Effective electron mass, bulk modulus, Poisson's ratio and minimum direct gap of crystals that contain indium

The table below gives the calculated effective electron mass, bulk modulus, Poisson's ratio and minimum direct gap of 9 crystals that contain indium, obtained with r2SCAN in VASP.

```
crystal	structure	electron mass (mₑ)	bulk modulus (GPa)	Poisson's ratio	minimum direct gap (eV)
TaNbIn2O8	P2	1.245	186.3	0.328	4.1
YSc2InN4	P2/m	0.331	191.4	0.226	1.2
Sc5InN6	P4/mmm	0.273	201.9	0.200	0.5
Ba2InSbO6	P4/mmm	0.248	139.3	0.246	1.6
InSiCN	P3m1	0.233	175.7	0.251	1.9
AlInAs2	P-4m2	0.086	67.3	0.273	1.2
Ga4InAs5	I-4	0.041	69.5	0.243	0.7
In2AsP	P-4m2	0.038	63.4	0.283	0.5
Al2In2BiAs3	Pm	0.036	58.0	0.269	0.3
```

Sc5InN6 has the highest bulk modulus in the table (201.9 GPa), and Al2In2BiAs3 the lowest bulk modulus (58.0 GPa). Crystals with a larger effective electron mass tend to have a higher bulk modulus as well. The tendency does not hold for TaNbIn2O8 against Sc5InN6: the effective electron mass is larger for TaNbIn2O8 (1.245 mₑ against 0.273 mₑ), whereas its bulk modulus is lower (186.3 GPa against 201.9 GPa). Of the crystals listed, 4 contain arsenic. Their mean bulk modulus is 64.5 GPa, compared with 178.9 GPa for the rest.